The table below lists the ionisation energy, electron affinity, surface energy and minimum direct gap of 9 films with (111) faces, which we calculate with PBE in GPAW.

```
crystal,crystal structure,film,ionisation energy (eV),electron affinity (eV),surface energy (J/m²),minimum direct gap (eV)
Rb2Se(111),antifluorite,9.2 Å,3.021,1.330,0.1,1.8
K2Te(111),antifluorite,14.3 Å,3.523,1.453,0.1,2.1
Cu2O(111),Pn-3m,7.4 Å,4.868,4.331,0.8,0.5
Ag2O(111),Pn-3m,11.1 Å,5.069,4.720,0.5,0.3
Rb2SnBr6(111),Fm-3m,12.7 Å,6.391,4.865,0.0,1.5
PbF2(111),fluorite,3.5 Å,6.821,3.300,0.3,4.3
K2PdCl6(111),Fm-3m,11.5 Å,6.856,5.541,0.1,1.3
BaCl2(111),fluorite,17.1 Å,7.113,1.789,0.2,5.5
BaF2(111),fluorite,7.2 Å,7.202,1.191,0.3,6.1
```

For surface energy, the values run between 0.0 J/m² for Rb2SnBr6(111) and 0.8 J/m² for Cu2O(111). We find no clear link between surface energy and minimum direct gap in these data.